Calculated minimum direct gap, ionisation energy and electron affinity of films that contain germanium

Calculations with HSE06@PBE in GPAW 26.7.0 yield the minimum direct gap, ionisation energy and electron affinity of 14 films that contain germanium, which the table collects. The crystal structures had been relaxed beforehand with r2SCAN.

| crystal | crystal structure | film | minimum direct gap (eV) | ionisation energy (eV) | electron affinity (eV) |
|---|---|---|---|---|---|
| Mg2Ge(111) | antifluorite | 3.7 Å | 1.216 | 3.8 | 2.59 |
| SiGe2(100) | C2/m | 11.9 Å, H-capped | 1.554 | 4.7 | 3.12 |
| Si2Ge(010) | Imm2 | 11.7 Å, H-capped | 1.555 | 4.9 | 3.30 |
| GeSn2Te2Se(11-20) | P3m1 | 6.4 Å | 1.212 | 4.9 | 4.04 |
| GeSnTe2(010) | Cm | 6.4 Å | 1.133 | 4.9 | 4.05 |
| GeSnSe2(110) | Cmc2_1 | 12.5 Å | 1.560 | 5.0 | 3.45 |
| Si4GeSn(11-20) | P3m1 | 8.1 Å, H-capped | 1.791 | 5.0 | 3.21 |
| Ge2SnN4(010) | P2_1/m | 8.0 Å | 1.262 | 6.6 | 5.32 |
| Al4GeO8(001) | C2/m | 15.1 Å | 3.947 | 7.9 | 3.94 |
| MgGeO3(001) | Pnma | 7.4 Å | 3.460 | 8.0 | 4.53 |
| GeSe2O6(010) | P2_1/c | 7.0 Å | 5.018 | 8.6 | 3.59 |
| ZrGeO4(010) | Cmmm | 13.4 Å | 3.111 | 8.7 | 5.55 |
| GeSnO4(001) | I4_1/a | 8.0 Å | 3.056 | 9.2 | 6.22 |
| GeO2(101) | rutile | 4.8 Å | 5.272 | 9.5 | 4.19 |

Of the crystals in the table, GeO2(101) has the largest minimum direct gap, 5.272 eV, and GeSnTe2(010) the smallest minimum direct gap, 1.133 eV. The ionisation energy and the minimum direct gap mostly rise together: crystals with a higher ionisation energy usually show a larger minimum direct gap. GeSnO4(001) and Al4GeO8(001) depart from this pattern. The ionisation energy is higher for GeSnO4(001) (9.2 eV) than for Al4GeO8(001) (7.9 eV), yet the minimum direct gap of GeSnO4(001), at 3.056 eV, is smaller than the 3.947 eV found for Al4GeO8(001). A mean minimum direct gap of 3.977 eV is found for the 6 crystals that contain oxygen, compared with 1.410 eV for the rest.